Below are gap between filled and empty levels and maximum atomic spin moment of 12 point defects in crystals that contain boron. The values come from PBEsol calculations run in Quantum ESPRESSO.

| crystal | crystal structure | defect | gap between filled and empty levels (eV) | max. spin moment of an atom (μB) |
|---|---|---|---|---|
| K3Ta3B2O12 | P-62m | Ni-doped, cell of 40 atoms | 0.000 | 1.58 |
| Al3BN4 | P-42m | Al vacancy (site 2 of 2), +2.4% biaxial strain in the (001) plane, cell of 31 atoms | 0.391 | 0.36 |
| BAsO4 | I-4 | B-on-As antisite, cell of 30 atoms | 0.816 | 0.31 |
| RhBO3 | R-3c | Pt-doped, cell of 40 atoms | 0.000 | 0.31 |
| BaTiB2O6 | R-3 | Sb-doped, cell of 40 atoms | 0.067 | 0.16 |
| BN | Cmc2_1 | H interstitial, +1.6% biaxial strain in the (11-20) plane, cell of 33 atoms | 0.854 | 0.14 |
| Al3GaB2N6 | P31m | 25% Hg | 0.000 | 0.14 |
| Al2GaB3N6 | Cm | N vacancy (next to 2 Al and 2 B), cell of 35 atoms | 0.255 | 0.11 |
| AlGaB2N4 | Amm2 | N vacancy (next to 2 Al and 2 B), cell of 31 atoms | 0.242 | 0.08 |
| AlBN2 | Pmc2_1 | Si-doped, cell of 32 atoms | 0.456 | 0.07 |
| Al2BN3 | – | N vacancy, sheet, cell of 23 atoms | 0.000 | 0.07 |
| AlInB4N6 | Cm | Ge-doped, cell of 36 atoms | 0.000 | 0.05 |

Of all entries, Ni-doped K3Ta3B2O12 shows the largest maximum atomic spin moment (1.58 μB) and Ge-doped AlInB4N6 the smallest (0.05 μB). Within these crystals, maximum atomic spin moment says little about gap between filled and empty levels. Mean maximum atomic spin moment: 0.59 μB for the 4 crystals that contain oxygen, 0.13 μB for the rest.